**Calculated volume per atom and longitudinal speed of sound of crystals of space group P-31m**

This table covers 8 crystals of space group P-31m. For each it gives volume per atom and longitudinal speed of sound, as calculated with SevenNet-l3i5 using SevenNet.

| crystal | volume per atom (Å³) | longitudinal speed of sound (km/s) |
|---|---|---|
| Y6O | 26.9 | 3.103 |
| Zr10AlIn6Sn | 22.3 | 4.284 |
| Sc6O | 20.3 | 7.589 |
| Zr10AlSi6Sn | 18.9 | 5.498 |
| Ag2Au7 | 18.1 | 2.964 |
| SrBi2O6 | 16.7 | 4.048 |
| Ag2Pd7 | 15.9 | 4.353 |
| SrSb2O6 | 15.0 | 5.326 |

The longitudinal speed of sound and the volume per atom show no clear relation here. Zr10AlIn6Sn and Ag2Pd7 have nearly the same longitudinal speed of sound, 4.284 km/s and 4.353 km/s. Their volume per atom differs clearly, 22.3 Å³ against 15.9 Å³.